Calculated formation energy, elastic constant C33 and elastic constant C11 of crystals that contain phosphorus

Calculations with PET-OMAD-S in UPET gave the formation energy, elastic constant C33 and elastic constant C11 listed here for 14 crystals that contain phosphorus.

\begin{tabular}{lrrr}
\hline
crystal & formation energy (eV/atom) & C33 (GPa) & C11 (GPa) \\
\hline
In6AsPN4 (P3m1) & 0.079 & 165.8 & 130 \\
In3BAs2P2 (R3m) & 0.039 & 147.9 & 100 \\
CdSnAsP (R3m) & 0.008 & 88.3 & 77 \\
In2SbP (R-3m) & -0.013 & 81.7 & 98 \\
B5As2P2N (R3m) & -0.117 & 406.5 & 258 \\
Ga5As2PN2 (R3m) & -0.168 & 196.1 & 138 \\
KCuP (P6\_3/mmc) & -0.230 & 59.2 & 100 \\
Ga3InP4 (P-4m2) & -0.337 & 109.5 & 133 \\
AlGa2InP4 (P-42m) & -0.377 & 112.4 & 109 \\
Al2GaAs2P (I-4m2) & -0.430 & 103.5 & 130 \\
Mg2BeAsP (P3m1) & -0.434 & 76.0 & 122 \\
TaReMoP3 (P-6) & -0.694 & 405.1 & 297 \\
Ta2PC (P6\_3/mmc) & -0.839 & 376.1 & 367 \\
B7PN6 (I-4m2) & -1.043 & 659.5 & 707 \\
\hline
\end{tabular}

A higher elastic constant C11 tended to go with a higher elastic constant C33. One exception was Al2GaAs2P: its elastic constant C11 was higher than that of In3BAs2P2 (130 GPa against 100 GPa), yet its elastic constant C33 was lower (103.5 GPa against 147.9 GPa).